Table 1 lists the density and minimum optical phonon frequency of 16 crystals of three elements, calculated at the PBE level with VASP.

```
crystal,structure,density (g/cm³),min. optical phonon at Γ (cm⁻¹)
Mg3SnO4,Pm-3m,4.42,-196.6
Zr2Si3C5,R3m,4.23,-27.3
ZnCd3Te4,P-43m,5.49,31.6
ZrSnO4,P-4m2,6.41,45.7
MgZn3Te4,Pmm2,4.93,46.2
SiTeH2,P4/mmm,4.10,48.3
Ge2TeS,Pm,4.82,57.7
Si2GeSn,P3m1,4.13,57.8
CaAgAs,P-62m,5.65,71.3
CaCd2P2,P-3m1,4.76,74.1
Mg2TeS,P-4m2,3.06,89.2
SiSn3O8,Cmmm,6.24,123.5
LaAlO3,cubic perovskite,6.42,134.6
TiTaSi2,R-3m,7.06,159.8
Si5SnC6,Cm,4.04,183.9
NbAlN2,P-3m1,6.28,207.0
```

The minimum optical phonon frequency ranges from −196.6 cm⁻¹ for Mg3SnO4 to 207.0 cm⁻¹ for NbAlN2. Within this set, the density shows no evident dependence on the minimum optical phonon frequency. With PBE, calculated volumes tend to be slightly too large, and the densities correspondingly slightly too low. In the phonon frequencies listed in the table, negative values denote imaginary frequencies, which indicate that the structure is not stable in this form.